**Bulk modulus, maximum zone-centre phonon frequency without LO shift and transverse speed of sound calculated for crystals of four elements**

I calculated the bulk modulus, maximum zone-centre phonon frequency without LO shift and transverse speed of sound of 11 crystals of four elements with PBEsol, using the unnamed code, and collected the results in the following table.

| crystal | bulk modulus (GPa) | max. phonon at Γ, no LO shift (cm⁻¹) | transverse speed of sound (km/s) |
|---|---|---|---|
| TiTaNbC3 (Imm2) | 311.19 | 667 | 4.85 |
| Al3B2AsP4 (R3m) | 97.69 | 707 | 4.44 |
| Li2ScInO4 (I-4m2) | 107.44 | 575 | 3.64 |
| ZrHfGe2O8 (C2/m) | 147.01 | 733 | 3.55 |
| NbAlCO (P3m1) | 154.83 | 759 | 3.53 |
| BaZr2SnO6 (Pmm2) | 134.19 | 697 | 3.25 |
| La2TiPbO6 (R-3) | 102.88 | 642 | 2.43 |
| Mg2AlAgSe4 (I-42m) | 53.48 | 350 | 1.98 |
| Cu2AgSbSe4 (I-42m) | 64.28 | 208 | 1.76 |
| Mg3Zn2Hg3Se8 (Cmm2) | 52.54 | 302 | 1.73 |
| GaCd2AgSe4 (I-42m) | 55.74 | 234 | 1.73 |

I found that a higher bulk modulus usually went together with a higher transverse speed of sound. An exception to this was NbAlCO: its bulk modulus (154.83 GPa) was higher than that of Al3B2AsP4 (97.69 GPa), but its transverse speed of sound (3.53 km/s) was lower than that of Al3B2AsP4 (4.44 km/s). The bulk modulus ranged from 52.54 GPa for Mg3Zn2Hg3Se8 to 311.19 GPa for TiTaNbC3.